Computed mean nearest-neighbour distance, formation energy and band gap of crystals that contain antimony

The mean nearest-neighbour distance, formation energy and band gap in the following table are calculated values. They were obtained with r2SCAN+rVV10 in the unnamed plane-wave code for 14 crystals that contain antimony.

| crystal | structure | mean nearest-neighbour distance (Å) | formation energy (eV/atom) | band gap (eV) |
|---|---|---|---|---|
| Ni4CuSn2Sb | I4/mmm | 2.484 | 0.272 | 0.00 |
| NiCu2Sb | Heusler | 2.610 | 0.176 | 0.00 |
| GaB2SbAs2 | P3m1 | 2.145 | 0.053 | 0.54 |
| SbAs5Te7Se2 | P3m1 | 2.841 | -0.022 | 0.15 |
| Ge2Sb2Te4Se | Cm | 2.769 | -0.064 | 0.00 |
| Al4B2Sb3N3 | P3m1 | 2.046 | -0.076 | 0.00 |
| InAu4Sn2Sb | I4/mmm | 2.803 | -0.097 | 0.00 |
| NiSbS3 | C2/m | 2.343 | -0.218 | 0.00 |
| ScGe2SbTe5 | P3m1 | 2.918 | -0.438 | 0.40 |
| ScGe2SbSe5 | P3m1 | 2.729 | -0.680 | 0.71 |
| ScGe2SbS5 | P3m1 | 2.616 | -0.802 | 0.86 |
| La2BeSb2Se | P-6m2 | 2.718 | -0.837 | 0.60 |
| SrSb2O6 | P-31m | 2.053 | -2.136 | 3.73 |
| Ba2InSbO6 | P4/mmm | 2.178 | -2.426 | 0.45 |

The series ScGe2SbS5 0.86 eV, ScGe2SbSe5 0.71 eV, ScGe2SbTe5 0.40 eV replaces one element by the next one down its group, and each replacement lowers the band gap. Crystals with a higher formation energy tend to have a smaller band gap. GaB2SbAs2 and NiSbS3 go against this tendency. The formation energy is 0.053 eV/atom for GaB2SbAs2 and -0.218 eV/atom for NiSbS3, so it is higher for GaB2SbAs2, but the band gap of GaB2SbAs2 is larger: 0.54 eV compared with 0.00 eV.